A comparison of maximum gap near the Fermi level and maximum atomic spin moment across silicon vacancies

This table summarizes calculated values of maximum gap near the Fermi level and maximum atomic spin moment for 6 silicon vacancies. Each value comes from SCAN, as implemented in VASP 6.6.1. The structures used here had previously been relaxed with PBE.

```
crystal   crystal structure                                      defect  max. gap near the Fermi level (eV)  max. spin moment of an atom (μB)
SiO2               P4_12_12                Si vacancy, cell of 23 atoms                                 3.9                               0.8
Si3N4                 I-43d                Si vacancy, cell of 27 atoms                                 3.3                               0.5
Si2GeN4                  Cc  Si vacancy (site 1 of 2), cell of 27 atoms                                 2.1                               0.5
Si3Ge3N8                 R3                Si vacancy, cell of 27 atoms                                 1.7                               0.6
SnSiO4               C222_1                Si vacancy, cell of 23 atoms                                 1.6                               0.9
SiC                wurtzite                Si vacancy, cell of 35 atoms                                 1.2                               0.4
```

Knowing the maximum atomic spin moment of a crystal in this set says little about its maximum gap near the Fermi level. Of all entries, the Si vacancy in SiO2 shows the largest maximum gap near the Fermi level and the Si vacancy in SiC the smallest.